Effective hole mass, band gap and effective electron mass for a set of crystals of space group P-3m1

The table below lists the effective hole mass, band gap and effective electron mass of 7 crystals of space group P-3m1, as calculated with PBEsol in SIESTA 5.4.2. The calculations were performed on structures previously relaxed with PBE. No calculation is needed for the mean atomic mass, which is determined by the formula of each crystal.

```
crystal     mean atomic mass (u)  hole mass (mₑ)  band gap (eV)  electron mass (mₑ)
BaSrMg4Bi4                115.81            0.08           0.40               0.032
Sc2InN3                    41.13            0.40           0.43               0.336
Na2GaCoO4                  29.83            7.04           0.78               1.938
YAlInN3                    45.45            0.62           1.22               0.408
LaAl2BiO6                  49.78            1.82           2.15               0.446
Sr3ZrSn2O9                 49.03            1.16           2.57               0.310
LaScAl2O6                  33.38            1.65           3.37               0.405
```

At one end of the range lies Na2GaCoO4, whose effective electron mass of 1.938 mₑ is the largest in the table. At the other end lies BaSrMg4Bi4, with 0.032 mₑ. As a rule, though not without exceptions, the effective electron mass is larger for those crystals whose effective hole mass is larger. If Sr3ZrSn2O9 is compared with Sc2InN3, the tendency is seen to be reversed. The effective hole mass of Sr3ZrSn2O9 (1.16 mₑ) is larger than that of Sc2InN3 (0.40 mₑ), whereas its effective electron mass (0.310 mₑ) is smaller than that of Sc2InN3 (0.336 mₑ).

The band gaps from PBEsol are, as a rule, smaller than measured band gaps.